Crystals of three elements: mean nearest-neighbour distance and maximum atomic spin moment

We calculate the mean nearest-neighbour distance and maximum atomic spin moment of 13 crystals of three elements. We use PBE and run the calculations in VASP 6.6.1. The table below shows the results.

```
crystal           structure  mean nearest-neighbour distance (Å)  max. spin moment of an atom (μB)
YFeTe3     cubic perovskite                                 2.79                               2.3
FeWO4                  P2/c                                 1.91                               3.6
KNiF3                P4/mmm                                 2.20                               1.7
VFeO4                  Cmcm                                 1.77                               4.0
MnFeNi2                P4mm                                 2.47                               2.3
TiMnCo2             Heusler                                 2.53                               3.1
Hf4Ni7Ge6             Im-3m                                 2.54                               0.0
GdCo2Si2             I4/mmm                                 2.43                               6.8
MgFePd                 Imma                                 2.62                               2.7
CaTi4O8                R-3m                                 2.04                               0.5
CrWSb2                P-6m2                                 2.75                               2.8
Gd2TeO2              I4/mmm                                 2.52                               6.8
MnAlRu6              P4/mmm                                 2.65                               1.9
```

We find no clear link between the mean nearest-neighbour distance and the maximum atomic spin moment in these crystals. The mean nearest-neighbour distance of MnFeNi2 is 2.47 Å. The mean nearest-neighbour distance of GdCo2Si2 is 2.43 Å, nearly the same. Yet the maximum atomic spin moment is 2.3 μB for MnFeNi2 and 6.8 μB for GdCo2Si2.